Density, volume per atom and formation energy of crystals of space group R3 that contain oxygen

The table below lists the density, volume per atom and formation energy of 9 crystals of space group R3 that contain oxygen, calculated with SevenNet-0 in SevenNet. The mean atomic mass depends only on the formula, so it is not a result of the calculations.

| crystal | density (g/cm³) | volume per atom (Å³) | mean atomic mass (u) | formation energy (eV/atom) |
|---|---|---|---|---|
| K2Li2Ta3NbO12 | 6.0 | 12.82 | 46 | −2.6156 |
| BaScNbPbO6 | 6.7 | 14.31 | 58 | −2.7052 |
| In3BiO6 | 7.6 | 14.10 | 65 | −1.4922 |
| CsKGeH6O6 | 3.3 | 11.47 | 23 | −1.3629 |
| CsKPbH6O6 | 4.2 | 12.59 | 32 | −1.2042 |
| LiTi2InO6 | 4.7 | 11.15 | 31 | −2.5867 |
| MgTi2ZnO6 | 4.4 | 10.62 | 28 | −2.7123 |
| CsKSnH6O6 | 3.5 | 12.25 | 26 | −1.3716 |
| Ti2ZnCdO6 | 5.4 | 11.44 | 37 | −2.3560 |

- Of all the crystals in the table, BaScNbPbO6 has the largest volume per atom (14.31 Å³) and MgTi2ZnO6 has the smallest volume per atom (10.62 Å³).
- Where the volume per atom is larger, the mean atomic mass is usually higher too.
- CsKGeH6O6 goes against the trend when set beside LiTi2InO6. Its volume per atom is larger, 11.47 Å³ against 11.15 Å³, while its mean atomic mass is lower, 23 u against 31 u.
- Mean volume per atom: 11.07 Å³ for the 3 crystals that contain titanium, 12.92 Å³ for all others.